# Results for crystals that contain gold: minimum optical phonon frequency, elastic constant C44, maximum zone-centre phonon frequency without LO shift and bulk modulus

We calculated the minimum optical phonon frequency, elastic constant C44, maximum zone-centre phonon frequency without LO shift and bulk modulus of 6 crystals that contain gold with CHGNet 0.3.0, using the chgnet package. The results are collected in the table.

```
crystal       structure  min. optical phonon at Γ (cm⁻¹)  C44 (GPa)  max. phonon at Γ, no LO shift (cm⁻¹)  bulk modulus (GPa)
TaAu             P4/mmm                               69       42.7                                117.59                 182
AuPt             P4/mmm                               71       33.3                                119.18                 207
Ag3Au        Cu3Au type                               68       22.7                                112.37                  85
Cs2AuPtF6         Fm-3m                              -54        5.0                                531.07                  41
Ga2Au      antifluorite                               70        4.6                                 98.18                  71
CuAu             P4/mmm                               96       22.9                                138.02                 136
```

- Of the crystals in the table, AuPt had the highest bulk modulus (207 GPa) and Cs2AuPtF6 the lowest bulk modulus (41 GPa).
- In most cases, the crystals with the higher bulk modulus also showed the higher elastic constant C44.
- The trend did not hold for AuPt and TaAu: AuPt had the higher bulk modulus (207 GPa, against 182 GPa for TaAu), but its elastic constant C44, 33.3 GPa, was lower than that of TaAu, 42.7 GPa.

Frequencies listed as negative in the table were imaginary frequencies. Wherever one appeared, the structure was not stable in the form that was calculated.